# Crystals of two elements and their calculated formation energy and Fermi velocity

The following table holds calculated values. It gives the formation energy and Fermi velocity for 14 crystals of two elements. The calculations used LDA in Quantum ESPRESSO 7.5. Unlike the other columns, the mean atomic mass does not come from the calculations. It is read off the formula.

<table>
<tr><th>crystal</th><th>structure</th><th>formation energy (eV/atom)</th><th>mean atomic mass (u)</th><th>mean Fermi velocity (×10⁵ m/s)</th></tr>
<tr><td>VAl3</td><td>I4/mmm</td><td>-0.29</td><td>32.97</td><td>2.188</td></tr>
<tr><td>Ti2S</td><td>CdI2 type</td><td>-1.12</td><td>42.60</td><td>2.275</td></tr>
<tr><td>BaSi2</td><td>CdI2 type</td><td>-0.45</td><td>64.50</td><td>5.945</td></tr>
<tr><td>NiGe2</td><td>fluorite</td><td>-0.23</td><td>67.98</td><td>8.102</td></tr>
<tr><td>MgCd</td><td>P4/mmm</td><td>-0.13</td><td>68.36</td><td>12.568</td></tr>
<tr><td>CuSe</td><td>wurtzite</td><td>-0.09</td><td>71.26</td><td>5.294</td></tr>
<tr><td>TiPd3</td><td>Cu3Au type</td><td>-0.70</td><td>91.78</td><td>2.621</td></tr>
<tr><td>HfN</td><td>WC type</td><td>-1.78</td><td>96.25</td><td>3.557</td></tr>
<tr><td>InPd3</td><td>Cu3Au type</td><td>-0.46</td><td>108.52</td><td>3.637</td></tr>
<tr><td>CdAg</td><td>CsCl type</td><td>-0.08</td><td>110.14</td><td>14.846</td></tr>
<tr><td>TaPd</td><td>P4/nmm</td><td>-0.38</td><td>143.69</td><td>4.527</td></tr>
<tr><td>IrMo</td><td>WC type</td><td>-0.22</td><td>144.09</td><td>5.868</td></tr>
<tr><td>Hf2Cd</td><td>I4/mmm</td><td>-0.13</td><td>156.46</td><td>3.716</td></tr>
<tr><td>NbAu3</td><td>P4/mmm</td><td>-0.15</td><td>170.95</td><td>6.368</td></tr>
</table>

Crystals with a higher formation energy mostly have a higher Fermi velocity as well. CuSe and NiGe2 form an exception. CuSe has the higher formation energy of the two, with -0.09 eV/atom against -0.23 eV/atom. Its Fermi velocity, however, is lower, with 5.294 ×10⁵ m/s against 8.102 ×10⁵ m/s. The highest Fermi velocity belongs to CdAg. The lowest Fermi velocity belongs to VAl3.